Here we compare 8 crystals of space group I4/mmm in terms of their density, formation energy and volume per atom. The values were computed with SevenNet-0+D3(BJ), using SevenNet. Unlike the other columns, the mean atomic mass is not calculated but read off from the formula.

```
crystal        mean atomic mass (u)  density (g/cm³)  formation energy (eV/atom)  volume per atom (Å³)
Hf2N2O                        80.20              7.8                     -2.2319                17.157
Cs2AlInBr4Cl2                 79.81              3.9                     -1.6408                33.945
Ba4CdO5                       74.17              6.2                     -2.3179                19.983
Cs2AlInBr2Cl4                 70.92              3.6                     -1.7194                32.406
RbAgO                         69.78              4.7                     -0.7900                24.459
Rb2HgF4                       63.93              5.0                     -2.2166                21.133
Ta2O5                         63.13              5.5                     -2.7142                19.131
RbCuO                         55.00              4.3                     -0.9598                21.444
```

The volume per atom and the formation energy broadly go together: where the volume per atom is larger, the formation energy is usually higher as well. A counterexample is provided by Cs2AlInBr4Cl2 and RbAgO. With a volume per atom of 33.945 Å³, Cs2AlInBr4Cl2 lies above RbAgO at 24.459 Å³, but its formation energy, at -1.6408 eV/atom, is lower than the -0.7900 eV/atom found for RbAgO. Averaged over the 3 crystals that contain rubidium, the formation energy is -1.3221 eV/atom, compared with -2.1248 eV/atom for the remaining ones. In this set, no crystal exceeds RbAgO in formation energy (-0.7900 eV/atom), and none falls below Ta2O5 (-2.7142 eV/atom).